# Table of films that contain bromine with surface energy and mean nearest-neighbour distance

We calculated the surface energy and mean nearest-neighbour distance of 8 films that contain bromine. The method was MACE-MPA-0+D3(BJ). The calculations ran in MACE 0.3.16.

| crystal | crystal structure | film | surface energy (J/m²) | mean nearest-neighbour distance (Å) |
|---|---|---|---|---|
| BaBiBrO2(100) | I4mm | 4.1 Å | 0.57 | 2.451 |
| CdBiS2Br(100) | C2/m | 19.9 Å | 0.54 | 2.634 |
| CdSbS2Br(010) | C2/m | 7.8 Å | 0.46 | 2.569 |
| K2BrCl(11-20) | R-3m | 6.8 Å | 0.41 | 3.153 |
| PbSbS2Br(100) | C2/m | 20.5 Å | 0.39 | 2.688 |
| Na5Br2Cl3(100) | C2/m | 9.1 Å | 0.39 | 2.771 |
| Cs3I2Br(100) | Cmmm | 9.4 Å | 0.24 | 3.796 |
| Cs2ScCoBr6(10-10) | P-3m1 | 19.7 Å | 0.19 | 2.856 |

Compare the surface energy with the mean nearest-neighbour distance. Where the surface energy is higher, the mean nearest-neighbour distance tends to be smaller. The tendency does not hold for K2BrCl(11-20) and PbSbS2Br(100). The surface energy of K2BrCl(11-20) is 0.41 J/m², that of PbSbS2Br(100) is 0.39 J/m². The mean nearest-neighbour distance of K2BrCl(11-20) is 3.153 Å, that of PbSbS2Br(100) is 2.688 Å, so it is larger for K2BrCl(11-20). The mean nearest-neighbour distance ranges from 2.451 Å for BaBiBrO2(100) to 3.796 Å for Cs3I2Br(100).